# Notes on crystals of space group P6_3/mmc: density, mean nearest-neighbour distance and formation energy

We look at 19 crystals of space group P6_3/mmc in this table. The density, mean nearest-neighbour distance and formation energy were calculated with PBEsol, using Quantum ESPRESSO 7.5. The mean atomic mass is not a calculated result. It follows from the formula.

```
crystal  density (g/cm³)  mean atomic mass (u)  mean nearest-neighbour distance (Å)  formation energy (eV/atom)
GaInS3             4.453                  56.1                               2.4456                     −0.5247
NiPtSi            12.600                  94.0                               2.4195                     −0.5214
ZrAs               6.931                  83.1                               2.6797                     −1.2199
ScBC               4.302                  22.6                               1.9345                     −0.7240
Ba3AgN             5.400                 106.8                               2.8790                     −0.3564
Zn2Pb              9.664                 112.7                               2.8549                      0.1003
PtIr3             22.325                 192.9                               2.7096                      0.1730
HfAs              10.878                 126.7                               2.6558                     −1.0554
HgSn3              9.091                 139.2                               3.2627                      0.0091
CsCdBr3            4.779                  97.0                               2.9769                     −1.4102
WMo2N3            11.748                  69.6                               2.1584                     −0.5701
ScTaC2             9.083                  62.5                               2.2342                     −0.6423
Ta3VC2            13.197                 103.0                               2.2845                     −0.3894
NaB                1.874                  16.9                               2.1413                      0.1665
TiAs               6.062                  61.4                               2.5360                     −0.8918
NiCN2              4.554                  24.7                               1.4393                      0.2275
Ta3RuC2           14.542                 111.3                               2.2648                     −0.5178
Ni2Si              7.582                  48.5                               2.3083                     −0.5642
Nb2CS              7.155                  57.5                               2.2891                     −0.9466
```

In most cases a higher mean atomic mass goes with a larger mean nearest-neighbour distance. Take Ta3RuC2 and TiAs. The mean atomic mass of Ta3RuC2 is higher, 111.3 u against 61.4 u. But its mean nearest-neighbour distance is smaller, 2.2648 Å against 2.5360 Å. In the series TiAs 2.5360 Å, ZrAs 2.6797 Å, HfAs 2.6558 Å, one element moves down its group. The mean nearest-neighbour distance goes up at some steps and down at others.